# Crystals that contain strontium: shear modulus and minimum direct gap

For 12 crystals that contain strontium I ran PBE calculations in Quantum ESPRESSO 7.5 to get the shear modulus and minimum direct gap. The values are in the table.

| crystal | shear modulus (GPa) | minimum direct gap (eV) |
|---|---|---|
| Sr6BiPN2 (Fm-3m) | 38 | 0.4 |
| CsSrF3 (cubic perovskite) | 20 | 6.3 |
| SrI2 (fluorite) | 7 | 3.2 |
| BaSrTeO (P4/mmm) | 25 | 1.3 |
| SrZn2As2 (P-3m1) | 32 | 0.3 |
| BaSrSeO (P4/mmm) | 31 | 1.7 |
| SrO (rock salt) | 55 | 3.4 |
| SrMoGeO6 (P312) | 38 | 2.0 |
| Sr2Si (antifluorite) | 18 | 0.3 |
| KSrCl3 (P4/mbm) | 9 | 4.7 |
| SrTi2PbO6 (Fm-3m) | 100 | 1.9 |
| Sr3Se2S (P-6m2) | 26 | 2.7 |

There is no clear trend linking the shear modulus to the minimum direct gap across these rows. The shear modulus runs from 7 GPa for SrI2 up to 100 GPa for SrTi2PbO6. The 5 crystals that contain oxygen have a mean shear modulus of 50 GPa, the others one of 21 GPa.